### Table of densities of states near the Fermi level for crystals that contain oxygen

This table gives the densities of states near the Fermi level of 13 crystals that contain oxygen as calculated with r2SCAN in VASP. Before these calculations, the crystal structures had been relaxed with PBEsol. No calculation enters the mean atomic mass, which follows from the composition given by each formula.

| crystal | DOS within 0.2 eV of the Fermi level (states/eV per atom) | mean atomic mass (u) |
|---|---|---|
| Nb2PNO (P2/m) | 0.45 | 49.36 |
| LaTiO3 (cubic perovskite) | 0.40 | 46.95 |
| VCoO4 (Cmmm) | 0.36 | 28.98 |
| CaCuO2 (P4/mmm) | 0.17 | 33.91 |
| VSeO (Cmmm) | 0.31 | 48.64 |
| HfTeO (P3m1) | 0.19 | 107.36 |
| Mg4CuO5 (I4/mmm) | 0.30 | 24.08 |
| VWO4 (I-4m2) | 0.33 | 49.80 |
| Cd2SeO (R-3m) | 0.12 | 79.95 |
| WMoO5 (I4mm) | 0.38 | 51.40 |
| TiNbO4 (I-4m2) | 0.44 | 34.13 |
| Ca2CuCl2O2 (I4/mmm) | 0.12 | 35.23 |
| TiFeO3 (R-3) | 0.18 | 30.34 |

A mean density of states near the Fermi level of 0.20 states/eV per atom is found for the 3 crystals that contain copper, compared with 0.32 states/eV per atom for all others. Sorting by density of states near the Fermi level does not put the mean atomic mass values into any recognisable order.